### The effective electron mass and band gap of crystals of space group P2_1/m that contain oxygen from calculation

Listed in the table are the effective electron mass and band gap of 9 crystals of space group P2_1/m that contain oxygen, computed with r2SCAN using the VASP 6.6.1 code. The structures themselves come from an earlier relaxation with PBEsol, not from the method used for the properties.

| crystal | electron mass (mₑ) | band gap (eV) |
|---|---|---|
| TaVO5 | 3.1 | 1.84 |
| Na2SiSnCO7 | 0.6 | 3.90 |
| GeSnO4 | 0.2 | 1.96 |
| Li2SiSnCO7 | 0.6 | 3.99 |
| LaScO3 | 0.8 | 4.27 |
| LaLuO3 | 1.3 | 4.35 |
| PbTeO3 | 1.9 | 2.56 |
| YCdBrO2 | 0.4 | 2.83 |
| Ag2SiSnCO7 | 0.4 | 2.12 |

There is no obvious tendency connecting band gap and effective electron mass in this table, so one cannot be used to guess the other. Of all the crystals in the table, TaVO5 has the largest effective electron mass, at 3.1 mₑ, and GeSnO4 the smallest effective electron mass, at 0.2 mₑ.